Calculated electron affinity, surface energy and minimum direct gap of films with (001) faces

This table gives 7 films with (001) faces and their electron affinity, surface energy and minimum direct gap. All values come from PBE calculations run in Quantum ESPRESSO 7.5.

| crystal | crystal structure | film | electron affinity (eV) | surface energy (J/m²) | minimum direct gap (eV) |
|---|---|---|---|---|---|
| TiO2(001) | rutile | 4.5 Å | 4.058 | 1.882 | 1.45 |
| La2SO6(001) | C2/c | 12.1 Å | 1.138 | 0.688 | 3.96 |
| AlGaO3(001) | C2/m | 11.2 Å | 5.602 | 1.971 | 1.51 |
| MgWO4(001) | P2/c | 7.5 Å | 4.098 | 1.105 | 2.96 |
| TaAlO4(001) | C2/m | 18.6 Å | 2.966 | 0.730 | 3.97 |
| HfSiO4(001) | I4_1/a | 5.3 Å | 2.988 | 0.862 | 4.58 |
| Hg(001) | bcc | 3.8 Å | 3.296 | 0.069 | 2.62 |

Crystals with a larger electron affinity mostly have a higher surface energy as well. Hg(001) goes against this tendency when set beside TaAlO4(001). Its electron affinity is larger (3.296 eV against 2.966 eV). Its surface energy is lower (0.069 J/m² against 0.730 J/m²). Among these crystals, the surface energy is highest for AlGaO3(001) and lowest for Hg(001). The values are 1.971 J/m² and 0.069 J/m². The electron affinity is almost equal for TiO2(001) (4.058 eV) and MgWO4(001) (4.098 eV). The surface energy is not: 1.882 J/m² against 1.105 J/m².